Degree of spin polarisation near the Fermi level and volume per atom across crystals that contain hafnium

This page collects 6 crystals that contain hafnium together with their degree of spin polarisation near the Fermi level and volume per atom, which we calculated with rVV10 using VASP. Note on the columns: the mean atomic mass follows from the formula alone and does not depend on the calculations.

```
crystal            mean atomic mass (u)  degree of spin polarisation (%)  volume per atom (Å³)
HfVS4 (C2/m)                      59.61                            93.57                20.357
HfVP2 (Imm2)                      72.84                            24.95                16.175
HfV (WC type)                    114.72                            50.28                18.745
Hf3Co3Si2Ge (P-6)                 93.45                             4.53                14.910
HfVN2 (R3m)                       64.36                            44.29                13.193
HfVS4 (P-3m1)                     59.61                            90.71                20.390
```

- There is a general tendency for the degree of spin polarisation near the Fermi level to be higher in crystals whose volume per atom is larger, with some exceptions.
- The tendency does not hold for HfVP2 and HfVN2. Although the volume per atom of HfVP2 is larger (16.175 Å³ against 13.193 Å³), its degree of spin polarisation near the Fermi level is lower than that of HfVN2 (24.95 % against 44.29 %).
- The highest degree of spin polarisation near the Fermi level in the table belongs to HfVS4 (C2/m) (93.57 %), and the lowest to Hf3Co3Si2Ge (4.53 %).